## A table of estimated Vickers hardness and minimum optical phonon frequency for crystals of four elements

In this section we turn to 12 crystals of four elements, whose estimated Vickers hardness and minimum optical phonon frequency were calculated with PET-OMAD-S using UPET and are set out in the table below.

\begin{tabular}{lrr}
\hline
crystal & estimated Vickers hardness (GPa) & min. optical phonon at Γ (cm⁻¹) \\
\hline
AlGa4In3Sb8 (Pm) & 3.31 & 24.88 \\
Al2In3Sb3P2 (Imm2) & 3.44 & 32.25 \\
Al2In2SbAs3 (Amm2) & 4.07 & 35.86 \\
In5As2P2N (R3m) & 4.16 & 30.64 \\
In4As2PN (Cm) & 4.21 & 34.24 \\
Al8In2Sb5P5 (Cm) & 4.45 & 35.31 \\
Al4As2PN (R3m) & 4.48 & 55.60 \\
Al5SbAsP3 (R3m) & 5.26 & 46.38 \\
AlIn2As2N (I-4m2) & 5.47 & 62.80 \\
Ga2In2AsN3 (R3m) & 5.96 & 47.67 \\
Al2BAsP2 (I-4m2) & 7.30 & 94.46 \\
Al3GaPN3 (P3m1) & 10.91 & 109.87 \\
\hline
\end{tabular}

Comparing the minimum optical phonon frequency with the estimated Vickers hardness, one finds that the two mostly rise together, a higher minimum optical phonon frequency going with a higher estimated Vickers hardness in most of the table. The tendency does not hold everywhere. Compared with In4As2PN, Al2In2SbAs3 has the higher minimum optical phonon frequency (35.86 cm⁻¹ against 34.24 cm⁻¹) but an estimated Vickers hardness that is lower, 4.07 GPa against 4.21 GPa.

Of the crystals listed, Al3GaPN3 has the highest estimated Vickers hardness, 10.91 GPa, and AlGa4In3Sb8 the lowest, at 3.31 GPa. A mean estimated Vickers hardness of 4.38 GPa is found for the 8 crystals that contain indium, and of 6.99 GPa for the rest.